Using VASP with G0W0@PBEsol, we computed the band gaps for a set of 8 crystals that contain nitrogen, listed in the table that follows. Before these calculations, all structures had been relaxed with rev-vdW-DF2. Unlike the other columns, the mean atomic mass is taken straight from the formula.

```
crystal,structure,band gap (eV),mean atomic mass (u)
Al2B2PN3,Pmm2,2.0,19
BN,NiAs type,2.1,12
B2PN,Pmm2,2.1,17
BN,Fmm2,5.0,12
BN,P6_3/mmc,5.1,12
BN,P-6m2,5.9,12
BN,zinc blende,6.0,12
BN,wurtzite,6.7,12
```

The largest band gap belongs to BN (wurtzite) and the smallest band gap to Al2B2PN3, with 6.7 eV and 2.0 eV respectively. Sorting the table by band gap shows that the mean atomic mass mostly goes the other way, so a larger band gap tends to go with a lower mean atomic mass.